# Calculated values of gap between filled and empty levels and maximum atomic spin moment for point defects in crystals that contain oxygen

This brief records the gap between filled and empty levels and maximum atomic spin moment calculated for 10 point defects in crystals that contain oxygen. All values came from HSE06 calculations run in VASP. The crystal structures had been relaxed with PBE before these calculations.

| crystal | crystal structure | defect | gap between filled and empty levels (eV) | max. spin moment of an atom (μB) |
|---|---|---|---|---|
| Pt3PO4F3 | R3 | 25% N | 0.00 | 0.3 |
| Zr3GeO8 | I-42m | 16.7% V | 2.98 | 1.0 |
| TeO2 | P4_32_12 | P-doped, cell of 24 atoms | 0.95 | 0.3 |
| GaInCu2O4 | Pmma | Ga vacancy, cell of 31 atoms | 0.00 | 0.3 |
| Rb2Sn2O3 | R-3m | Ba-doped, cell of 28 atoms | 0.00 | 0.0 |
| TiSiO4 | Pmn2_1 | 12.5% As | 0.54 | 0.3 |
| HfTiO4 | Pmn2_1 | Hf vacancy, cell of 23 atoms | 2.40 | 0.9 |
| SnO2 | – | 25% In, sheet | 0.12 | 0.2 |
| Y2O3 | R-3c | Ti-doped, cell of 30 atoms | 2.76 | 0.9 |
| AlInO3 | R32 | 25% Cd | 0.00 | 0.1 |

- Of all entries, Zr3GeO8 with 16.7% V gave the largest maximum atomic spin moment (1.0 μB) and Ba-doped Rb2Sn2O3 the smallest (0.0 μB).
- A larger gap between filled and empty levels tended to go with a larger maximum atomic spin moment.
- SnO2 with 25% In (gap between filled and empty levels 0.12 eV, maximum atomic spin moment 0.2 μB) and Pt3PO4F3 with 25% N (gap between filled and empty levels 0.00 eV, maximum atomic spin moment 0.3 μB) did not fit: the crystal with the larger gap between filled and empty levels had the smaller maximum atomic spin moment.